**Calculated surface energy, ionisation energy and band gap of films that contain rubidium**

The table holds calculated surface energy, ionisation energy and band gap for 15 films that contain rubidium. The method was PBEsol, and the program was GPAW 26.7.0.

```
crystal             crystal structure    film  surface energy (J/m²)  ionisation energy (eV)  band gap (eV)
CsRbSnF6(11-20)                  P3m1   6.2 Å                   0.25                   7.810           5.44
Rb2PdCl6(111)                   Fm-3m   5.7 Å                   0.08                   6.710           1.56
CsRbCl2(10-10)                  P-3m1   8.0 Å                   0.16                   6.269           4.56
RbCl(001)                   rock salt  19.6 Å                   0.11                   6.054           4.81
Cs2RbI3(110)                   I4/mmm  11.3 Å                   0.08                   5.500           3.91
Cs5RbCl6(10-10)                 P-3m1   8.4 Å                   0.26                   5.377           3.51
RbBr(110)                   rock salt   7.3 Å                   0.22                   5.328           3.60
RbHfAgTe3(010)                 P2_1/m   4.2 Å                   0.27                   5.234           1.42
RbInS2(110)                     I-42d   7.8 Å                   0.36                   4.834           2.05
Rb4HCl3(110)                   P4/mmm   6.5 Å                   0.11                   3.957           3.03
Rb2CaH4(001)                   I4/mmm   7.3 Å                   0.14                   3.951           2.96
RbAuTe(001)                      Pmma   7.2 Å                   0.10                   3.651           1.17
RbYCdAs2(010)                  Cmc2_1   7.5 Å                   0.90                   3.426           0.49
Rb2PdC2(11-20)                  P-3m1  10.7 Å                   0.31                   2.433           1.22
CsRb3CuIrC4(11-20)               P3m1  10.9 Å                   0.30                   1.927           0.67
```

The ionisation energy and the band gap mostly rise together. A crystal with a higher ionisation energy usually has a larger band gap. Rb2PdCl6(111) has a higher ionisation energy than RbBr(110) (6.710 eV against 5.328 eV). Yet its band gap is smaller: 1.56 eV against 3.60 eV. CsRbSnF6(11-20) has the largest band gap in the table, 5.44 eV. The smallest band gap belongs to RbYCdAs2(010), with 0.49 eV. RbBr(110) and RbHfAgTe3(010) are almost alike in ionisation energy, with 5.328 eV and 5.234 eV. In band gap they are clearly apart, with 3.60 eV and 1.42 eV.